Crystals that contain tungsten: bulk modulus, basal-plane phonon-limited resistivity at 300 K and density of states near the Fermi level

The table lists 16 crystals that contain tungsten. For each, it gives the bulk modulus, basal-plane phonon-limited resistivity at 300 K and density of states near the Fermi level. All values were calculated with PBEsol in the unnamed code.

| crystal | structure | bulk modulus (GPa) | basal-plane phonon-limited resistivity at 300 K (μΩ cm) | DOS within 0.2 eV of the Fermi level (states/eV per atom) |
|---|---|---|---|---|
| V2W | I4/mmm | 232.5 | 12.1 | 1.140 |
| Ti2TaW5 | I4/mmm | 248.9 | 11.0 | 1.033 |
| TaCo6W | P-6m2 | 295.3 | 17.9 | 0.941 |
| ReW3 | P4_2/mmc | 331.3 | 38.6 | 0.732 |
| VWC | I-4m2 | 249.0 | 32.7 | 0.655 |
| Al5RhW2 | P4/mmm | 172.6 | 55.4 | 0.638 |
| W3Mo | P4/mmm | 312.8 | 5.4 | 0.526 |
| Nb2W3 | R-3m | 262.0 | 4.8 | 0.467 |
| TaW5Mo2 | I4/mmm | 301.2 | 4.4 | 0.455 |
| TaWMoN3 | P3m1 | 376.6 | 49.3 | 0.448 |
| AlWMo2 | P4_2/mmc | 249.3 | 18.8 | 0.438 |
| VW3CN3 | P3m1 | 384.7 | 39.7 | 0.412 |
| HfNb2WN4 | P-6m2 | 333.7 | 30.5 | 0.347 |
| HfVWC2 | R3m | 253.5 | 20.5 | 0.318 |
| Nb2W2CN3 | P3m1 | 361.3 | 10.6 | 0.252 |
| WSiGe | P4/nmm | 208.3 | 20.1 | 0.168 |

Compare the density of states near the Fermi level with the basal-plane phonon-limited resistivity at 300 K. No clear pattern appears. The top value of the basal-plane phonon-limited resistivity at 300 K belongs to Al5RhW2: 55.4 μΩ cm. The bottom value belongs to TaW5Mo2: 4.4 μΩ cm. Compare TaW5Mo2 with TaWMoN3. The density of states near the Fermi level is almost equal, 0.455 states/eV per atom against 0.448 states/eV per atom. The basal-plane phonon-limited resistivity at 300 K is not: 4.4 μΩ cm against 49.3 μΩ cm.